Listed below are 10 crystals that contain germanium with their maximum zone-centre phonon frequency without LO shift, mean nearest-neighbour distance and minimum optical phonon frequency, calculated in GPAW at the PBEsol level.

| crystal | structure | max. phonon at Γ, no LO shift (cm⁻¹) | mean nearest-neighbour distance (Å) | min. optical phonon at Γ (cm⁻¹) |
|---|---|---|---|---|
| Si3GeSnC3 | Cm | 722.60 | 1.9985 | 149.42 |
| Si3Ge5 | Pmm2 | 461.39 | 2.4110 | 77.14 |
| SiGe | Imm2 | 479.52 | 2.3926 | 96.17 |
| CsNaGeBr6 | F-43m | 216.56 | 2.6862 | -30.58 |
| MgGeN2 | I-42d | 750.32 | 1.9320 | 247.58 |
| BeCoNiGe | F-43m | 374.88 | 2.3773 | 200.82 |
| Si2Ge | P-3m1 | 488.86 | 2.3803 | 69.74 |
| Si4Ge5Sn | I-4 | 400.27 | 2.4269 | 92.70 |
| In4GeBi2Te | I-42m | 216.21 | 2.7295 | 27.42 |
| NiGe2 | fluorite | 209.90 | 2.4543 | 185.24 |

The mean nearest-neighbour distance is largest for In4GeBi2Te, at 2.7295 Å, and smallest for MgGeN2, at 1.9320 Å. Across the table, the maximum zone-centre phonon frequency without LO shift mostly decreases as the mean nearest-neighbour distance increases. The tendency does not hold for Si3Ge5 compared with BeCoNiGe. Although the mean nearest-neighbour distance of Si3Ge5 is larger, at 2.4110 Å against 2.3773 Å, its maximum zone-centre phonon frequency without LO shift of 461.39 cm⁻¹ is higher than the 374.88 cm⁻¹ of BeCoNiGe. Imaginary phonon frequencies are reported in the table as negative values. Where they occur, the structure is not stable in this form.